# A table of effective hole mass and band gap for crystals that contain arsenic

I calculated the effective hole mass and band gap of 7 crystals that contain arsenic with LDA. The program used was CP2K. The results are collected in the table. The crystal structures had been relaxed with PBE before these calculations. The mean atomic mass is not a calculated result. It follows directly from the chemical formula.

| crystal | structure | mean atomic mass (u) | hole mass (mₑ) | band gap (eV) |
|---|---|---|---|---|
| Cs4Sb3AsP2 | Cm | 103.4 | 0.5 | 0.320 |
| Na3AsSe4 | P-42_1c | 57.5 | 0.8 | 0.356 |
| Al12Sb3As8P | Cm | 55.0 | 0.2 | 1.298 |
| Ga6AsN5 | P31m | 46.9 | 0.3 | 0.737 |
| Al3Ga2As2P3 | Imm2 | 46.3 | 0.2 | 1.479 |
| Al4As3P | Cm | 45.5 | 0.2 | 1.505 |
| FeAsO3 | R3m | 35.8 | 1.5 | 0.973 |

The columns for band gap and mean atomic mass show a trend. The mean atomic mass mostly decreases as the band gap increases. Comparing Al3Ga2As2P3 and FeAsO3 shows an exception. The band gap is larger for Al3Ga2As2P3 (1.479 eV) than for FeAsO3 (0.973 eV). The mean atomic mass, however, is higher for Al3Ga2As2P3 (46.3 u) than for FeAsO3 (35.8 u). The table spans values of the band gap from 0.320 eV to 1.505 eV. The top value is found for Al4As3P. The bottom value is found for Cs4Sb3AsP2. We should keep one limit in mind. These calculations cannot tell whether each crystal can actually be made. Some are only known on paper.